### Calculated band gap and maximum atomic spin moment for crystals that contain fluorine

For 8 crystals that contain fluorine, we calculated the band gap and maximum atomic spin moment with HSE06, using VASP 6.6.1. The results are collected in the following table. The structures used here come from an earlier relaxation with r2SCAN. The mean atomic mass is taken from the formula of each crystal rather than from the calculations.

```
crystal,structure,band gap (eV),max. spin moment of an atom (μB),mean atomic mass (u)
KNiF3,cubic perovskite,6.25,1.76,31
Rb2MnF6,Fm-3m,5.64,2.89,38
FeF2,rutile,3.76,3.73,31
VF3,R-3c,2.62,1.87,27
K2CoF6,Fm-3m,2.34,1.00,28
Rb2CoF6,Fm-3m,2.27,1.00,38
Cs2CoF6,Fm-3m,2.14,0.99,49
Na2CoF6,Fm-3m,2.05,0.99,24
```

In most cases, the crystal with the larger band gap also has the larger maximum atomic spin moment. This does not hold for KNiF3 and FeF2. The band gap of KNiF3 is larger (6.25 eV against 3.76 eV), but its maximum atomic spin moment of 1.76 μB is smaller than the 3.73 μB of FeF2. Averaged over the 4 crystals that contain cobalt, the maximum atomic spin moment is 0.99 μB. For the remaining crystals the mean is 2.56 μB.